We calculated the band gaps of 9 crystals of three elements with r2SCAN+rVV10 as implemented in VASP, and the table that follows reports the values obtained. As a preliminary step, the crystal structures had been relaxed with PBE, and these structures were then used unchanged. The mean atomic mass listed for each crystal follows from its formula alone and does not come from the calculations.

```
crystal           mean atomic mass (u)  band gap (eV)
GeSnC14 (P-4m2)                  22.47           1.78
NbAlO4 (Cmc2_1)                  30.65           3.49
Si7PbC8 (P3m1)                   31.24           0.28
CaMnO2 (R-3m)                    31.75           1.67
YSc4N5 (Immm)                    33.88           0.36
CaNi3C (Pm-3m)                   45.63           0.00
Na2Hf3Cl8 (R-3m)                 66.54           0.00
TaWN2 (P3m1)                     98.20           0.00
GePb4C3 (P-43m)                 117.18           0.00
```

On the whole, the band gap is smaller where the mean atomic mass is higher, even if not every pair of crystals follows this pattern. An exception to the trend appears when NbAlO4 is compared with GeSnC14. The mean atomic mass of NbAlO4, 30.65 u, is higher than that of GeSnC14, 22.47 u, and still its band gap is larger, 3.49 eV against 1.78 eV.